This memo covers 12 crystals of three elements. Their volume per atom, minimum direct gap and formation energy come from r2SCAN+rVV10 calculations run in the unnamed code and are given in the table that follows.

```
crystal,volume per atom (Å³),minimum direct gap (eV),formation energy (eV/atom)
W3Te5Se (Cm),25.14,1.15,-0.158
Sb4Se3S3 (P2/m),26.23,0.30,-0.281
AlGeTe3 (P-31m),29.86,1.47,-0.295
MgCdTe2 (R3m),33.98,1.85,-0.768
TiSnS4 (P-3m1),21.28,0.81,-1.070
NaBiO3 (R-3),14.07,1.87,-1.323
SnPb3O4 (I4mm),19.17,2.21,-1.330
Sc4InN5 (Immm),11.56,1.19,-1.797
LuAuO2 (P6_3/mmc),15.42,2.88,-2.446
ScAuO2 (P6_3/mmc),13.65,2.29,-2.466
Sr5Br8Cl2 (P4/n),30.28,5.20,-2.709
Li2SiO3 (Cmc2_1),9.64,6.36,-2.767
```

Sorting by formation energy and by minimum direct gap gives broadly opposite orders, since crystals with a higher formation energy tend to have a smaller minimum direct gap. When AlGeTe3 and TiSnS4 are compared, the tendency is reversed: AlGeTe3 has the higher formation energy, -0.295 eV/atom against -1.070 eV/atom, yet its minimum direct gap is larger, 1.47 eV against 0.81 eV. The minimum direct gap spans a range from 0.30 eV for Sb4Se3S3 up to 6.36 eV for Li2SiO3.